## Calculated density of states near the Fermi level and volume per atom, crystals that contain silicon

Below: density of states near the Fermi level and volume per atom for 7 crystals that contain silicon, as calculated with rVV10 in VASP 6.6.1.

```
crystal             DOS within 0.2 eV of the Fermi level (states/eV per atom)  volume per atom (Å³)
Ti2MoSi4Ge2 (C222)                                                       0.33                14.839
Ni2PtSi6 (P-3m1)                                                         0.31                14.842
PtSi (CsCl type)                                                         0.40                15.098
PtSi (Pnma)                                                              0.25                15.930
PtSi (wurtzite)                                                          0.35                20.314
PtSi (zinc blende)                                                       0.42                20.548
Si2Te (Cmcm)                                                             0.18                26.497
```

No clear relation between the volume per atom and the density of states near the Fermi level was seen in this table. Of the crystals in the table, Si2Te had the largest volume per atom (26.497 Å³) and Ti2MoSi4Ge2 the smallest volume per atom (14.839 Å³).